We calculate the maximum atomic spin moment, volume per atom, density and formation energy of 12 crystals that contain iron. We use PBE and run the calculations in the unnamed code. The table below shows the results.

| crystal | max. spin moment of an atom (μB) | volume per atom (Å³) | density (g/cm³) | formation energy (eV/atom) |
|---|---|---|---|---|
| Fe2Co3NiP4 (Pmm2) | 1.10 | 11.679 | 6.70 | -0.4851 |
| NaFe2S4 (P2/m) | 1.34 | 18.648 | 3.34 | -0.5489 |
| Al2FeB6 (R-3m) | 1.79 | 8.203 | 3.93 | -0.0709 |
| Al2Ga3Fe5 (C2/m) | 1.85 | 12.668 | 7.11 | -0.1439 |
| FeCo3 (Pmm2) | 2.49 | 11.090 | 8.71 | 0.0468 |
| FeGe3Te2SeS (Pm) | 3.16 | 25.137 | 5.28 | -0.0312 |
| MnFe2CoNi2Pt2 (C2/m) | 3.17 | 12.836 | 11.85 | -0.1192 |
| Na2CrFeF6 (C2/m) | 3.28 | 12.473 | 3.57 | -2.3003 |
| FeSb2O4 (P4_2/mbc) | 3.40 | 16.095 | 5.36 | -1.1567 |
| NbFeO4 (I-4m2) | 3.56 | 12.550 | 4.69 | -2.0488 |
| TaFeO4 (I-4m2) | 3.57 | 12.597 | 6.61 | -2.1654 |
| MnAl2FeF10 (C2/m) | 4.10 | 12.465 | 3.38 | -2.9117 |

The maximum atomic spin moment neither rises nor falls in any clear way with the volume per atom here.